Formation energy, density and mean nearest-neighbour distance of crystals of space group P-62m that contain silicon

Using MACE and MACE-MPA-0, the formation energy, density and mean nearest-neighbour distance were calculated for 9 crystals of space group P-62m that contain silicon, as listed in the table below. The mean atomic mass in the table is not a calculated result. It follows directly from the formula.

```json
[
  {"crystal": "Ru2Si", "formation energy (eV/atom)": -0.28, "density (g/cm³)": 9.431, "mean atomic mass (u)": 77, "mean nearest-neighbour distance (Å)": 2.38},
  {"crystal": "Ti3Co3Si2Sn", "formation energy (eV/atom)": -0.63, "density (g/cm³)": 6.438, "mean atomic mass (u)": 55, "mean nearest-neighbour distance (Å)": 2.40},
  {"crystal": "TiNiSi", "formation energy (eV/atom)": -0.80, "density (g/cm³)": 5.652, "mean atomic mass (u)": 45, "mean nearest-neighbour distance (Å)": 2.43},
  {"crystal": "Pt2Si", "formation energy (eV/atom)": -0.62, "density (g/cm³)": 15.636, "mean atomic mass (u)": 139, "mean nearest-neighbour distance (Å)": 2.43},
  {"crystal": "PdRuSi", "formation energy (eV/atom)": -0.46, "density (g/cm³)": 9.291, "mean atomic mass (u)": 79, "mean nearest-neighbour distance (Å)": 2.44},
  {"crystal": "NbCrSi", "formation energy (eV/atom)": -0.51, "density (g/cm³)": 6.815, "mean atomic mass (u)": 58, "mean nearest-neighbour distance (Å)": 2.48},
  {"crystal": "TiPdSi", "formation energy (eV/atom)": -0.80, "density (g/cm³)": 6.797, "mean atomic mass (u)": 61, "mean nearest-neighbour distance (Å)": 2.52},
  {"crystal": "HfRhSi", "formation energy (eV/atom)": -1.05, "density (g/cm³)": 10.777, "mean atomic mass (u)": 103, "mean nearest-neighbour distance (Å)": 2.59},
  {"crystal": "ScPdSi", "formation energy (eV/atom)": -0.98, "density (g/cm³)": 5.997, "mean atomic mass (u)": 60, "mean nearest-neighbour distance (Å)": 2.63}
]
```

- A larger mean nearest-neighbour distance tends to come with a lower formation energy in this table.
- PdRuSi and Ti3Co3Si2Sn go against this: PdRuSi has a mean nearest-neighbour distance of 2.44 Å and Ti3Co3Si2Sn one of 2.40 Å, but the formation energy is -0.46 eV/atom for PdRuSi and -0.63 eV/atom for Ti3Co3Si2Sn, so that of PdRuSi is higher.
- TiNiSi and PdRuSi have nearly the same mean nearest-neighbour distance (2.43 Å and 2.44 Å) but clearly different formation energies (-0.80 eV/atom and -0.46 eV/atom).
- The largest mean nearest-neighbour distance belongs to ScPdSi, and the smallest to Ru2Si.